The table below lists elastic constant C44 and Fermi velocity for 11 crystals with the Heusler structure. All values were calculated with PBEsol in VASP.

| crystal | C44 (GPa) | mean Fermi velocity (×10⁵ m/s) |
|---|---|---|
| Sc2ZnPd | 51.72 | 4.54 |
| CdAg2Au | 64.02 | 13.58 |
| Li2CdSi | 54.23 | 8.19 |
| ZnNi2Si | 94.73 | 6.97 |
| LaTlHg2 | 25.01 | 5.86 |
| CaCdAu2 | 30.68 | 9.42 |
| GaFeCo2 | 147.97 | 5.83 |
| YPd2Pb | 37.45 | 5.58 |
| LiSc2Rh | 28.62 | 4.04 |
| YInPd2 | 44.18 | 6.64 |
| CdAg2Pb | 8.82 | 11.84 |

Knowing the Fermi velocity of a crystal in this table does not help predict its elastic constant C44. Compare LaTlHg2 and GaFeCo2. Fermi velocity: 5.86 ×10⁵ m/s and 5.83 ×10⁵ m/s, almost equal. Elastic constant C44: 25.01 GPa and 147.97 GPa, clearly apart.